Crystals of space group R-3 compared by minimum direct gap, density and lattice parameter a

The table lists 7 crystals of space group R-3 with their minimum direct gap, density and lattice parameter a. All values come from LDA+U calculations run in SIESTA.

| crystal | minimum direct gap (eV) | density (g/cm³) | a (Å) |
|---|---|---|---|
| ZrZnO3 | 3.99 | 6.062 | 5.32 |
| HfZnO3 | 4.46 | 8.787 | 5.27 |
| CaPbC2O6 | 4.22 | 4.777 | 5.11 |
| TiZnO3 | 3.27 | 5.320 | 5.06 |
| CaCdC2O6 | 4.58 | 4.013 | 4.95 |
| CaMgC2O6 | 5.30 | 3.005 | 4.78 |
| CaZnC2O6 | 4.92 | 3.676 | 4.78 |

Put the density next to the lattice parameter a. Where the density is higher, the lattice parameter a is mostly larger as well. Compare HfZnO3 with ZrZnO3. The density is 8.787 g/cm³ for HfZnO3 and 6.062 g/cm³ for ZrZnO3. The lattice parameter a is 5.27 Å for HfZnO3 and 5.32 Å for ZrZnO3. So here the trend breaks, since the lattice parameter a of HfZnO3 is smaller. Take this series: TiZnO3 5.06 Å, ZrZnO3 5.32 Å, HfZnO3 5.27 Å. One element steps down its group. The lattice parameter a goes up at some steps and down at others. Now split the table. 4 crystals contain calcium. Their mean lattice parameter a is 4.91 Å. The others average 5.22 Å.